The table lists 9 crystals of space group Cc with their formation energy, density and mean nearest-neighbour distance. All values were calculated with PBEsol in VASP.

```
crystal,formation energy (eV/atom),density (g/cm³),mean nearest-neighbour distance (Å)
YAlGaN3,-1.2324,5.0,1.957
TiMoN2,-1.2015,7.4,2.130
AgHgPS3,-0.1675,5.7,2.245
Al2Se3,-0.8058,3.9,2.367
SiGe,0.0097,3.9,2.380
InAuS3,-0.2701,5.8,2.385
PdPtSiGe,-0.6035,10.9,2.459
InAgSeS,-0.3994,5.4,2.511
Ca2MgS3,-1.7083,2.0,2.534
```

In this table, the mean nearest-neighbour distance does not follow the density in any clear way. Ca2MgS3 has the largest mean nearest-neighbour distance, with 2.534 Å. YAlGaN3 has the smallest, with 1.957 Å.